## Mean nearest-neighbour distance and density: crystals that contain carbon

This table holds calculated mean nearest-neighbour distance and density for 9 crystals that contain carbon. The method is GFN1-xTB, and the program is tblite. Mean atomic mass is given for reference. It is determined by the formula, not computed.

```
crystal,mean nearest-neighbour distance (Å),density (g/cm³),mean atomic mass (u)
SiGe4Sn4C (Imm2),2.380,5.821,80.5
Ti3WCN3 (P3m1),2.067,8.183,47.7
HfTi5C2N2 (C2),2.050,6.656,47.0
ZrTa2Si9C12 (P31m),1.943,4.856,35.4
HfTaSi8C10 (Cm),1.941,4.867,35.2
GeSiC2 (P6_3mc),1.942,4.392,31.2
Ti2VCN2 (C2),1.986,5.934,31.1
TiV2C3 (Immm),2.060,5.795,31.0
GeSnC14 (P-4m2),1.654,5.106,22.5
```

Crystals with a higher density mostly have a larger mean nearest-neighbour distance too. SiGe4Sn4C and HfTi5C2N2 are one counterexample. The density of HfTi5C2N2 (6.656 g/cm³) is higher than that of SiGe4Sn4C (5.821 g/cm³), but the mean nearest-neighbour distance of HfTi5C2N2 (2.050 Å) is smaller than that of SiGe4Sn4C (2.380 Å). Compare Ti2VCN2 with TiV2C3 as well. The density is higher for Ti2VCN2 (5.934 g/cm³) than for TiV2C3 (5.795 g/cm³), and still the mean nearest-neighbour distance of Ti2VCN2 is smaller: 1.986 Å against 2.060 Å.